This entry collects the ionisation energy, electron affinity, effective electron mass and band gap of 10 single layers. The values are results of PBEsol calculations performed with CP2K.

| crystal | ionisation energy (eV) | electron affinity (eV) | electron mass (mₑ) | band gap (eV) |
|---|---|---|---|---|
| BiSbTe3 | 5.2 | 4.462 | 0.090 | 0.8 |
| BiSbSe3 | 5.6 | 5.013 | 0.114 | 0.6 |
| PtSnSeS3 | 5.7 | 4.673 | 0.619 | 1.0 |
| Mo3Se2S4 | 5.8 | 4.049 | 0.503 | 1.7 |
| GaSe | 5.9 | 3.896 | 0.146 | 2.0 |
| BiSbS3 | 5.9 | 5.237 | 0.157 | 0.7 |
| HgI2 | 6.1 | 4.260 | 0.465 | 1.8 |
| GaS | 6.4 | 3.880 | 0.509 | 2.5 |
| HgBr2 | 6.9 | 4.843 | 0.575 | 2.1 |
| HgCl2 | 7.6 | 5.149 | 0.698 | 2.5 |

The effective electron mass generally increases with the ionisation energy. Where the ionisation energy is higher, the effective electron mass is for the most part larger too. The tendency does not hold for HgI2 and PtSnSeS3. With an ionisation energy of 6.1 eV, HgI2 lies above PtSnSeS3 at 5.7 eV, yet the effective electron mass of HgI2 is smaller, with 0.465 mₑ against 0.619 mₑ. The effective electron mass ranges from 0.090 mₑ for BiSbTe3 to 0.698 mₑ for HgCl2.